Calculated band gap and effective electron mass of crystals that contain cadmium

This table holds calculated band gap and effective electron mass for 10 crystals that contain cadmium, obtained with PBE in ABINIT 10.8.3. Before these calculations, the crystal structures were relaxed with PBEsol. The mean atomic mass needed no calculation beyond the formula.

```
crystal            structure  mean atomic mass (u)  band gap (eV)  electron mass (mₑ)
Cd5HgTe6                P3m1                127.35          0.382               0.042
CdTe             zinc blende                120.00          0.748               0.063
ZnCd5Se4S2              P3m1                 83.95          0.694               0.086
ZnCdSeS                 Pmm2                 72.21          1.014               0.111
MgCdTe2                  R3m                 97.98          1.385               0.116
CdS              zinc blende                 72.23          1.126               0.125
ZnCd5S6                   R3                 68.32          1.302               0.138
Cd5SnSe4S2              P3m1                 88.40          0.682               0.156
CdPbTeSe                P3m1                131.55          0.624               0.168
LiCdF3      cubic perovskite                 35.27          2.488               0.509
```

Where the band gap was larger, the mean atomic mass was usually lower. This did not hold for MgCdTe2 and ZnCdSeS. MgCdTe2 had a larger band gap (1.385 eV, against 1.014 eV for ZnCdSeS), and yet its mean atomic mass was higher: 97.98 u against 72.21 u. CdTe and Cd5SnSe4S2 likewise departed from the tendency. With 0.748 eV, CdTe had a larger band gap than Cd5SnSe4S2, which had 0.682 eV, but the mean atomic mass of CdTe (120.00 u) was higher than that of Cd5SnSe4S2 (88.40 u). Of all entries, the band gap was largest for LiCdF3 (2.488 eV) and smallest for Cd5HgTe6 (0.382 eV).